# Computed gap between filled and empty levels, defect formation energy and maximum shift of a host atom of carbon interstitials

The table lists 9 carbon interstitials together with their gap between filled and empty levels, defect formation energy and maximum shift of a host atom, calculated with PBEsol in VASP.

```
crystal  crystal structure                            defect  gap between filled and empty levels (eV)  defect formation energy (eV)  max. shift of a host atom (Å)
Si5C3                P-43m  C interstitial, cell of 33 atoms                                     0.000                         2.058                          0.678
C                 P6_3/mmc  C interstitial, cell of 49 atoms                                     0.619                        11.695                          0.662
GeSiC2                 R3m  C interstitial, cell of 29 atoms                                     0.000                         5.796                          0.660
HfC            zinc blende  C interstitial, cell of 33 atoms                                     0.000                         1.073                          0.540
ZnCO3                 R-3c  C interstitial, cell of 41 atoms                                     1.869                         4.849                          0.730
SiC                     Cm  C interstitial, cell of 25 atoms                                     0.000                         3.107                          0.748
Si4SnC5               P3m1  C interstitial, cell of 31 atoms                                     0.049                         5.291                          0.615
VAlC2               P6_3mc  C interstitial, cell of 33 atoms                                     0.000                         1.318                          0.861
Ta2O5                 Cmmm  C interstitial, cell of 29 atoms                                     1.742                         3.723                          0.657
```

- The largest maximum shift of a host atom in the table belongs to the C interstitial in VAlC2, with 0.861 Å, and the smallest to the C interstitial in HfC, with 0.540 Å.
- A relation between the maximum shift of a host atom and the defect formation energy is not apparent from these data.
- Although the maximum shift of a host atom of the C interstitial in C (0.662 Å) is close to that of the C interstitial in Ta2O5 (0.657 Å), their defect formation energy differs markedly: 11.695 eV against 3.723 eV.

Each defect is neutral, and its energy is computed for atoms exchanged with the pure elements.